Calculations with VASP at the PBE level furnish the density of states near the Fermi level, change in volume per atom and distance to the site's neighbours of the 16 point defects in crystals that contain silicon collected in the following table.

| crystal | crystal structure | defect | DOS within 0.4 eV of the Fermi level (states/eV per atom) | change in volume (%) | mean distance to neighbours (Å) |
|---|---|---|---|---|---|
| PdSi | P2_13 | Sn-doped, cell of 32 atoms | 0.38 | 2.235 | 2.92 |
| PdPt3Si3Ge | Pm | 8.33% Al | 0.26 | 0.154 | 2.65 |
| MoSiN2 | P3m1 | 11.1% Sn | 0.15 | 2.984 | 2.07 |
| Ti4Si3Ge | Fmmm | Sb-doped, cell of 32 atoms | 0.67 | 2.548 | 2.88 |
| TiNiPt2Si4 | Pm | 25% Al | 0.47 | 1.422 | 2.60 |
| NiPtSi2 | Pmn2_1 | 25% Fe | 0.31 | -3.634 | 2.50 |
| Co2NiSi6 | P-3m1 | 12.5% Fe | 0.29 | 0.141 | 2.31 |
| Si3GeC2 | I-4m2 | Al-doped, cell of 30 atoms | 0.18 | 0.800 | 2.06 |
| PdPt3Si2 | C222 | In-doped, cell of 24 atoms | 0.38 | 2.401 | 2.79 |
| SiGePbC | P3m1 | 25% Sb | 0.28 | 4.577 | 2.59 |
| CoIr2Si6 | P-3m1 | As-doped, cell of 36 atoms | 0.35 | 0.735 | 2.75 |
| CaCu2Si2 | I4/mmm | 10% Ge | 0.32 | 0.758 | 2.48 |
| TiTaSi2 | Immm | Al-doped, +1% biaxial strain in the (010) plane, cell of 32 atoms | 0.53 | 0.020 | 2.80 |
| ZrTiSi4 | P2_1/m | Sc-doped, cell of 24 atoms | 0.25 | -0.114 | 2.79 |
| Si2GeC | P3m1 | S-doped, cell of 36 atoms | 0.20 | 4.305 | 2.50 |
| TiSi | Pnma | 25% Sc | 0.51 | 5.077 | 2.72 |

No crystal in the table exceeds Sb-doped Ti4Si3Ge in density of states near the Fermi level (0.67 states/eV per atom), and none falls below MoSiN2 with 11.1% Sn (0.15 states/eV per atom). On the whole, crystals with a higher density of states near the Fermi level also have a larger distance to the site's neighbours, though the tendency is not without exceptions. Compare CaCu2Si2 with 10% Ge with Sc-doped ZrTiSi4: the density of states near the Fermi level is higher for CaCu2Si2 with 10% Ge (0.32 states/eV per atom, against 0.25 states/eV per atom), whereas the distance to the site's neighbours is smaller (2.48 Å, against 2.79 Å). The 5 crystals that contain titanium have a mean density of states near the Fermi level of 0.49 states/eV per atom, the remainder one of 0.28 states/eV per atom.